The table lists the defect formation energy and density of states near the Fermi level of 13 point defects in crystals that contain tin, calculated with PBEsol in the unnamed code.

| crystal | crystal structure | defect | defect formation energy (eV) | DOS within 0.4 eV of the Fermi level (states/eV per atom) |
|---|---|---|---|---|
| La5Sn3 | P6_3/mcm | H interstitial, cell of 33 atoms | -1.08 | 1.064 |
| Si9GeSn4 | R3m | Sn vacancy (site 2 of 4), cell of 41 atoms | -0.30 | 0.183 |
| LiMg14Sn | Amm2 | Li-on-Mg antisite (site 7 of 7), cell of 32 atoms | -0.21 | 0.390 |
| Si4GeSn5 | R3m | Li interstitial, cell of 31 atoms | -0.14 | 0.243 |
| Si3GeSnC3 | R3m | H interstitial, cell of 33 atoms | 0.37 | 0.114 |
| Si8Ge5Sn | R3m | Sn-on-Ge antisite (site 1 of 5), cell of 42 atoms | 0.41 | 0.107 |
| Si4Ge3Sn4C5 | Pm | Ge-on-Si antisite (site 2 of 4), cell of 32 atoms | 0.72 | 0.156 |
| Si2Ge7Sn | R3m | Sn vacancy, cell of 39 atoms | 1.67 | 0.186 |
| Cu6GeSn | Pmm2 | Sn vacancy, cell of 31 atoms | 1.68 | 0.290 |
| AuSn4 | C2/c | Sn interstitial, cell of 31 atoms | 1.90 | 0.428 |
| Pd5GeSn | P4/mmm | Pd-on-Sn antisite, cell of 28 atoms | 2.23 | 0.402 |
| Ge9Sn | R3m | Ge vacancy (site 7 of 9), cell of 29 atoms | 2.30 | 0.236 |
| SiGe2Sn | Pmn2_1 | Ge interstitial, cell of 33 atoms | 2.90 | 0.234 |

Defect formation energy and density of states near the Fermi level show no systematic correlation here. The highest defect formation energy is found for the Ge interstitial in SiGe2Sn, the lowest defect formation energy for the H interstitial in La5Sn3.

All defects are neutral, and their energies refer to exchange of atoms with the pure elements.